The table lists formation energy and lattice parameter b for 12 crystals of space group F222 that contain germanium, calculated with MACE-MPA-0 in MACE 0.3.16.

```
crystal,formation energy (eV/atom),b (Å)
TiNbSi2Ge2,-0.472,8.464
TiTaSi2Ge2,-0.397,8.444
ZrTiSi2Ge2,-0.467,8.583
TiNbGe4,-0.413,8.649
VSiGe,-0.287,8.133
ZrNiSi2Ge2,-0.162,8.367
Si3GeSn2,0.307,7.212
TiVSi2Ge2,-0.382,8.304
TiVGe4,-0.299,8.487
TiSiGe,-0.464,8.399
NbNiSi2Ge2,-0.134,8.248
HfTiSi2Ge2,-0.426,8.589
```

Of all the entries, Si3GeSn2 reaches the highest formation energy and TiNbSi2Ge2 the lowest, with 0.307 eV/atom and -0.472 eV/atom respectively. Crystals with a larger lattice parameter b tend to have a lower formation energy, though not in every case. The tendency does not hold for TiNbGe4 and TiNbSi2Ge2. Although the lattice parameter b of TiNbGe4 is larger (8.649 Å compared with 8.464 Å), its formation energy of -0.413 eV/atom is higher than the -0.472 eV/atom of TiNbSi2Ge2. Here, too, the tendency does not hold. For TiVGe4, the lattice parameter b is larger than for TiSiGe (8.487 Å and 8.399 Å), whereas the formation energy is higher (-0.299 eV/atom and -0.464 eV/atom). Of the crystals in the table, 8 contain titanium. Their mean formation energy is -0.415 eV/atom, against -0.069 eV/atom for the others. Within the series TiVSi2Ge2 -0.382 eV/atom, TiNbSi2Ge2 -0.472 eV/atom, TiTaSi2Ge2 -0.397 eV/atom, where one element is replaced by the next one down its group, the formation energy follows no steady direction.